Transverse speed of sound, mean nearest-neighbour distance and estimated Vickers hardness of crystals that contain arsenic

This page collects transverse speed of sound, mean nearest-neighbour distance and estimated Vickers hardness for 6 crystals that contain arsenic. All values come from PBE calculations in GPAW 26.7.0.

| crystal | transverse speed of sound (km/s) | mean nearest-neighbour distance (Å) | estimated Vickers hardness (GPa) |
|---|---|---|---|
| In4Sb3As (P-43m) | 1.926 | 2.7693 | 3.0 |
| GaAs (R-3m) | 2.736 | 2.4938 | 5.6 |
| Al3InAs4 (P-43m) | 2.931 | 2.5123 | 5.4 |
| Ga4As3P (Pmm2) | 2.970 | 2.4522 | 6.4 |
| Al3SbAs2 (P3m1) | 3.042 | 2.5152 | 5.3 |
| AlAs (zinc blende) | 3.324 | 2.4837 | 6.0 |

The mean nearest-neighbour distance ranges from 2.4522 Å for Ga4As3P to 2.7693 Å for In4Sb3As. Sorting the crystals by mean nearest-neighbour distance gives exactly the reverse of the order by estimated Vickers hardness.